### Crystals that contain oxygen: volume per atom, formation energy and band gap

The table below gives the volume per atom, formation energy and band gap of 11 crystals that contain oxygen, calculated with PBE in SIESTA.

| crystal | structure | volume per atom (Å³) | formation energy (eV/atom) | band gap (eV) |
|---|---|---|---|---|
| Au2PdPbO4 | I-4m2 | 14.598 | -0.15 | 0.000 |
| GaCd2AgO4 | P2/m | 12.945 | -1.01 | 0.000 |
| CsGaSO | Pmm2 | 24.361 | -1.20 | 0.000 |
| LaCuSbO | P4/nmm | 20.877 | -1.66 | 0.000 |
| LaFeBi2O6 | R3 | 15.499 | -1.71 | 1.198 |
| ZrPbO4 | I4_1/amd | 14.402 | -1.90 | 0.655 |
| SrSnO3 | P4/mbm | 14.060 | -2.20 | 1.093 |
| VPO4 | Cmcm | 10.982 | -2.24 | 0.000 |
| NbO2F | P4/mmm | 15.549 | -2.78 | 0.830 |
| TiO2 | Pbca | 11.007 | -3.13 | 2.317 |
| Ba2ZrTiO6 | Pmm2 | 14.278 | -3.40 | 2.285 |

The band gap and the formation energy broadly move in opposite directions: entries whose band gap is larger mostly have a formation energy that is lower. One departure from the trend involves LaFeBi2O6 and VPO4. The band gap is 1.198 eV for LaFeBi2O6 and 0.000 eV for VPO4, whereas the formation energy is -1.71 eV/atom and -2.24 eV/atom respectively, so the formation energy of LaFeBi2O6 is higher despite its larger band gap.

PBE usually gives volumes slightly larger than measured, and so densities slightly too low.